Computed surface energy and mean nearest-neighbour distance of films with (100) faces

This page collects the surface energy and mean nearest-neighbour distance of 10 films with (100) faces, as calculated with MACE-MPA-0 in MACE.

| crystal | crystal structure | film | surface energy (J/m²) | mean nearest-neighbour distance (Å) |
|---|---|---|---|---|
| LiZrSiAs(100) | P4/nmm | 5.4 Å | 1.512 | 2.574 |
| InPt2As(100) | Pmn2_1 | 7.4 Å | 0.902 | 2.536 |
| ThCu2Si2(100) | P4/nmm | 4.1 Å | 1.274 | 2.511 |
| HfTiN(100) | Cmmm | 7.0 Å | 1.887 | 2.101 |
| MgScSe2I(100) | I-4m2 | 6.4 Å | 0.374 | 2.644 |
| CeFeCoGe2(100) | I-4m2 | 6.0 Å | 1.541 | 2.413 |
| NaAlSi(100) | P4/nmm | 4.1 Å | 0.656 | 2.627 |
| ThBiSe(100) | P4/nmm | 10.8 Å | 0.473 | 3.036 |
| Fe2Co5(100) | C2/m | 11.8 Å | 2.636 | 2.429 |
| GaNi2As(100) | Pmn2_1 | 6.9 Å | 1.145 | 2.354 |

The surface energy ranges from 0.374 J/m² for MgScSe2I(100) up to 2.636 J/m² for Fe2Co5(100). Broadly speaking, crystals whose mean nearest-neighbour distance is larger mostly have a lower surface energy. One exception is LiZrSiAs(100) against GaNi2As(100): LiZrSiAs(100) has the larger mean nearest-neighbour distance (2.574 Å against 2.354 Å), yet its surface energy is higher, at 1.512 J/m² compared with 1.145 J/m².